# Band gaps of crystals of space group R32

Using FLEUR and PBEsol, the band gaps were calculated for 9 crystals of space group R32. The results are tabulated below. The geometries were taken from an earlier relaxation performed with PBE. Of the quantities listed, the mean atomic mass is the one determined by the formula and not by the calculations.

| crystal | mean atomic mass (u) | band gap (eV) |
|---|---|---|
| AlInSe3 | 75.7 | 0.000 |
| NbRu11 | 100.4 | 0.000 |
| LiMgOs2O6 | 50.8 | 0.000 |
| TaRu11 | 107.7 | 0.000 |
| CaZrS3 | 45.5 | 1.423 |
| ZnSiO3 | 28.3 | 2.926 |
| YScO3 | 36.4 | 4.287 |
| ScAlO3 | 24.0 | 4.323 |
| LaLuAl2O6 | 46.4 | 4.820 |

The band gaps and mean atomic masses broadly run against each other: where the band gap is larger, the mean atomic mass is mostly lower. LaLuAl2O6 and ZnSiO3 run counter to this tendency. LaLuAl2O6 has the larger band gap of the two, 4.820 eV against 2.926 eV, but a higher mean atomic mass, 46.4 u against 28.3 u. For the 5 entries that contain oxygen, the band gap averages 3.271 eV. The corresponding mean for the other entries is 0.356 eV.